The table lists 20 crystals that contain lead with their mean nearest-neighbour distance and density, calculated with PBEsol in VASP 6.6.1. The formula alone fixes the mean atomic mass, so this column is not a calculated result.

| crystal | mean nearest-neighbour distance (Å) | density (g/cm³) | mean atomic mass (u) |
|---|---|---|---|
| Si4GePbN8 (F-43m) | 1.90 | 6.24 | 36 |
| Cs2PbO3 (Cmc2_1) | 2.39 | 6.51 | 87 |
| MoPb3O8 (Immm) | 2.03 | 8.29 | 70 |
| YNiPb3 (Cmmm) | 2.69 | 10.14 | 154 |
| Cs2Pb2I3Br2Cl (Fmmm) | 3.20 | 4.78 | 126 |
| Pb3PN (Pm-3m) | 2.65 | 9.40 | 133 |
| CdPb2Te3 (P-3m1) | 3.12 | 8.07 | 152 |
| Si20Ge2SnPb (P1) | 2.38 | 3.34 | 43 |
| ZrHfSn2Pb4O12 (Amm2) | 2.13 | 9.08 | 76 |
| Pb4Se3S (P4/mmm) | 3.00 | 8.21 | 137 |
| LaTiAlPbO6 (P4/nmm) | 2.06 | 7.51 | 52 |
| Nb3SnPb2O9 (P4/mmm) | 2.18 | 8.07 | 64 |
| Co3Pb2S2 (R-3m) | 2.31 | 9.65 | 94 |
| Li6ScPb (R-3m) | 2.77 | 3.18 | 37 |
| Sc3PbSe4 (Pm-3m) | 2.80 | 6.20 | 82 |
| LaPbB12 (P4/mmm) | 1.87 | 5.47 | 34 |
| TaSnPb2O6 (Fm-3m) | 2.18 | 9.91 | 81 |
| Hf4Ni4Si3Pb (P-43m) | 2.49 | 10.42 | 103 |
| SrCaSnPbO6 (I-4) | 2.16 | 6.70 | 55 |
| MgZr2PbO6 (Pmm2) | 2.02 | 5.96 | 51 |

Cs2Pb2I3Br2Cl has the largest mean nearest-neighbour distance in the table, 3.20 Å, and LaPbB12 the smallest, 1.87 Å. A larger mean nearest-neighbour distance tends to go with a higher mean atomic mass in this table. The tendency does not hold for Li6ScPb and TaSnPb2O6. Although Li6ScPb has the larger mean nearest-neighbour distance, 2.77 Å compared with 2.18 Å, its mean atomic mass of 37 u is lower than the 81 u of TaSnPb2O6.